### Calculated density, formation energy and mean nearest-neighbour distance of crystals of space group P6_3/mmc

Below are calculated density, formation energy and mean nearest-neighbour distance for 13 crystals of space group P6_3/mmc. The method throughout is PBEsol, and the code is the unnamed code.

| crystal | density (g/cm³) | formation energy (eV/atom) | mean nearest-neighbour distance (Å) |
|---|---|---|---|
| Li2GeC | 3.266 | 0.75 | 2.271 |
| V2AlC | 5.003 | −0.58 | 2.177 |
| KHgAs | 5.928 | −0.36 | 2.943 |
| Ti3Ag | 6.311 | 0.08 | 2.808 |
| CaCuBi | 7.211 | −0.49 | 2.846 |
| Hf2Al3C4 | 7.718 | −0.53 | 2.091 |
| ScAuO2 | 8.401 | −2.26 | 2.048 |
| MnNiGe | 8.615 | −0.26 | 2.403 |
| GaRu3Ge2 | 8.720 | 0.02 | 2.555 |
| GdZnTl | 10.479 | −0.38 | 2.879 |
| VRu3 | 11.107 | −0.11 | 2.605 |
| ThPd3 | 12.741 | −0.94 | 2.865 |
| ReB2 | 12.794 | −0.47 | 1.952 |

Knowing the mean nearest-neighbour distance of a crystal here does not tell you much about its formation energy. The largest mean nearest-neighbour distance belongs to KHgAs, with 2.943 Å, and the smallest mean nearest-neighbour distance to ReB2, with 1.952 Å.